**How point defects in crystals that contain sodium differ in outward shift of the neighbours and maximum shift of a host atom**

Calculations with PET-OMat-S+D3(BJ) in UPET 0.3.1 give the outward shift of the neighbours and maximum shift of a host atom of 12 point defects in crystals that contain sodium, collected in the table below.

| crystal | crystal structure | defect | mean outward shift of neighbours (Å) | max. shift of a host atom (Å) |
|---|---|---|---|---|
| Na3Li3I2Cl4 | P2/m | Cl vacancy (site 1 of 2), cell of 23 atoms | 0.1 | 0.227 |
| Na4Ag4Te2SeS | I4mm | Se-on-Ag antisite, cell of 24 atoms | 0.0 | 0.637 |
| NaBr | R-3m | Na vacancy, +1.5% biaxial strain in the (111) plane, cell of 31 atoms | 0.1 | 0.121 |
| NaCoO2 | R-3m | Co vacancy, cell of 27 atoms | 0.2 | 0.219 |
| Na2ZnBr4 | Pnma | Br vacancy (site 1 of 3), cell of 27 atoms | -0.2 | 0.158 |
| NaLiTa2O6 | R3 | Na vacancy, cell of 39 atoms | 0.0 | 0.388 |
| KNaCl2 | P4/mmm | Cl vacancy (next to 4 K and 2 Na), cell of 31 atoms | 0.1 | 0.232 |
| NaMnO2 | P2/c | Mn vacancy, cell of 31 atoms | 0.2 | 0.535 |
| NaFeO2 | C2/m | Fe vacancy, cell of 31 atoms | 0.2 | 0.252 |
| NaAlSi2O6 | C2/c | Si vacancy, cell of 39 atoms | 0.1 | 0.268 |
| Na3Bi | P6_3/mmc | Bi vacancy, cell of 23 atoms | 0.1 | 0.148 |
| NaSbO3 | R-3 | Sb vacancy, cell of 39 atoms | 0.2 | 0.237 |

Looking at maximum shift of a host atom alone, the Se-on-Ag antisite in Na4Ag4Te2SeS leads with 0.637 Å, and the Na vacancy in NaBr trails with 0.121 Å. Whatever connection there may be between maximum shift of a host atom and outward shift of the neighbours, it does not show up in these numbers.